Values of estimated Vickers hardness and bulk modulus for crystals that contain antimony

Listed here are the estimated Vickers hardness and bulk modulus of 14 crystals that contain antimony. Each value was computed with PET-OMat-S in UPET 0.3.1.

| crystal | structure | estimated Vickers hardness (GPa) | bulk modulus (GPa) |
|---|---|---|---|
| Al3GaIn2Sb2As4 | Cm | 4.5 | 53 |
| Ga2In2Sb3As | R3m | 3.5 | 42 |
| GaIn2Sb2As | Pmn2_1 | 3.5 | 43 |
| Ga2B2Sb3P | Fmm2 | 6.3 | 73 |
| Al4SbAs2P | Amm2 | 5.3 | 63 |
| Ga4In2Sb3As3 | P3m1 | 4.0 | 47 |
| Ga5Sb2P3 | R3m | 5.1 | 57 |
| Ga7Sb3P4 | R3m | 5.2 | 57 |
| AlInB2Sb4 | Cm | 4.3 | 54 |
| Al2In2Sb3As | Fmm2 | 3.7 | 46 |
| Ga3SbAs2 | I-4m2 | 5.0 | 53 |
| Al5GaSb2As4 | Cm | 5.3 | 59 |
| Ga2SbAs | Pmn2_1 | 5.0 | 51 |
| Al2GaSb2As | Imm2 | 4.7 | 51 |

The bulk modulus and the estimated Vickers hardness tend to go together. A higher bulk modulus usually comes with a higher estimated Vickers hardness. An exception is AlInB2Sb4. It has a higher bulk modulus than Ga2SbAs (54 GPa and 51 GPa), yet a lower estimated Vickers hardness (4.3 GPa and 5.0 GPa). The mean estimated Vickers hardness is 3.9 GPa for the 6 crystals that contain indium and 5.2 GPa for the rest.